### Crystals of three elements: band gap, mean nearest-neighbour distance and density

The table lists 19 crystals of three elements with their band gap, mean nearest-neighbour distance and density. All values were calculated with TPSS in VASP.

| crystal | structure | band gap (eV) | mean nearest-neighbour distance (Å) | density (g/cm³) |
|---|---|---|---|---|
| Tl3AsO3 | R3m | 1.364 | 2.1463 | 8.20 |
| PtIrW2 | Pmm2 | 0.000 | 2.7378 | 20.89 |
| HfIn3N4 | Pm-3m | 0.000 | 2.3466 | 9.30 |
| Nb6AlIn | Pm-3 | 0.000 | 2.6320 | 8.09 |
| YGaN2 | R-3m | 1.532 | 2.2671 | 6.40 |
| Al5InN6 | Pm | 2.143 | 1.9094 | 4.07 |
| Cd2TeS | R3m | 0.235 | 2.6447 | 5.17 |
| Zn3Cd4S7 | Imm2 | 1.438 | 2.4354 | 4.45 |
| CsCdCl3 | cubic perovskite | 1.977 | 2.8758 | 3.90 |
| Ga2TeSe | P4/mmm | 0.000 | 3.0170 | 6.30 |
| In5As4P | Cm | 0.000 | 2.6342 | 5.24 |
| Nb4CN3 | Pmm2 | 0.000 | 2.2028 | 8.16 |
| AlB3P4 | P-43m | 1.048 | 2.0629 | 2.73 |
| SiSn2Pb | P-4m2 | 0.000 | 2.7339 | 5.91 |
| Al4Sb3N | P-43m | 0.000 | 2.2514 | 4.35 |
| NbV2N3 | P-62m | 0.000 | 1.9724 | 6.38 |
| SrTi3O6 | R32 | 0.000 | 2.0195 | 4.75 |
| TiRuSi | Pnma | 0.000 | 2.4860 | 6.84 |
| Sc2InN3 | P-3m1 | 1.073 | 2.2678 | 5.72 |

The mean nearest-neighbour distance is largest for Ga2TeSe (3.0170 Å) and smallest for Al5InN6 (1.9094 Å). Knowing the mean nearest-neighbour distance of a crystal here does not tell us much about its band gap.